Gallium-doped crystals that contain nitrogen, calculated change in volume per atom and distance to the site's neighbours

Listed below are 9 gallium-doped crystals that contain nitrogen with their change in volume per atom and distance to the site's neighbours, as computed with PBE in the unnamed plane-wave code.

```
crystal   crystal structure                      defect  change in volume (%)  mean distance to neighbours (Å)
HfSiN2O                P2_1  Ga-doped, cell of 30 atoms                  2.52                           1.9062
ZnSiN2               Pna2_1  Ga-doped, cell of 32 atoms                  1.79                           1.9283
HfSi5N8                  Pm  Ga-doped, cell of 42 atoms                  1.70                           1.8989
Ti3Si3N8                P-6  Ga-doped, cell of 42 atoms                  1.60                           1.9389
Si3Ge3N8               Imm2  Ga-doped, cell of 28 atoms                  0.46                           2.0305
Al2PN                   R3m  Ga-doped, cell of 52 atoms                  0.09                           2.0114
Sc6In2CN              Fm-3m  Ga-doped, cell of 40 atoms                 -0.66                           3.1515
ScInN2                 R-3m  Ga-doped, cell of 32 atoms                 -1.54                           2.2445
SiGeSnN4             P2_1/m  Ga-doped, cell of 28 atoms                 -1.88                           1.9366
```

In general, the change in volume per atom is smaller where the distance to the site's neighbours is larger. Ga-doped Si3Ge3N8 and Ga-doped SiGeSnN4 are one exception. Ga-doped Si3Ge3N8 has the larger distance to the site's neighbours of the two, 2.0305 Å compared with 1.9366 Å, while its change in volume per atom, 0.46 %, is larger than that of Ga-doped SiGeSnN4, -1.88 %. Ga-doped ZnSiN2 and Ga-doped SiGeSnN4 differ little in distance to the site's neighbours, 1.9283 Å compared with 1.9366 Å, but considerably in change in volume per atom, 1.79 % compared with -1.88 %. The largest and smallest values of the change in volume per atom are those of Ga-doped HfSiN2O (2.52 %) and Ga-doped SiGeSnN4 (-1.88 %). Among the crystals, the 6 that contain silicon average 1.03 % in change in volume per atom, against -0.70 % for the remainder.